Results: density, volume per atom and formation energy of crystals of space group P-3m1

For 13 crystals of space group P-3m1, we calculated the density, volume per atom and formation energy with LDA in VASP 6.6.1, and the results are collected below. The mean atomic mass is not a calculated result. It follows directly from the chemical formula.

| crystal | mean atomic mass (u) | density (g/cm³) | volume per atom (Å³) | formation energy (eV/atom) |
|---|---|---|---|---|
| Tl2PdSi2 | 114.3 | 9.0 | 21.0 | 0.1508 |
| CoAgSb2 | 102.6 | 9.0 | 19.0 | -0.0930 |
| Al2PdSi2 | 43.3 | 4.3 | 16.6 | -0.0985 |
| Al2PdSn2 | 79.6 | 6.5 | 20.5 | -0.1850 |
| ZnPtSb2 | 126.0 | 10.0 | 20.8 | -0.2816 |
| NiIr2Si6 | 68.0 | 7.8 | 14.4 | -0.5247 |
| Si2SeS3 | 38.6 | 3.5 | 18.4 | -0.6319 |
| ZrTiTe4 | 108.2 | 6.9 | 26.1 | -0.8037 |
| TiMo3N4 | 49.0 | 8.5 | 9.6 | -1.1433 |
| Ca2TiNbSe6 | 69.5 | 5.1 | 22.8 | -1.1581 |
| ZrTiS4 | 44.6 | 3.9 | 19.2 | -1.5388 |
| Zr2MoN3 | 53.4 | 8.1 | 10.9 | -1.6256 |
| Sc5GaN6 | 31.5 | 4.9 | 10.6 | -1.9831 |

There is a general tendency here: where the mean atomic mass is higher, the volume per atom is usually larger as well. Comparing NiIr2Si6 and ZrTiS4 shows an exception. The mean atomic mass is higher for NiIr2Si6 (68.0 u) than for ZrTiS4 (44.6 u). The volume per atom, however, is smaller for NiIr2Si6 (14.4 Å³) than for ZrTiS4 (19.2 Å³). In this set, TiMo3N4 has the smallest volume per atom, at 9.6 Å³, and ZrTiTe4 the largest volume per atom, at 26.1 Å³.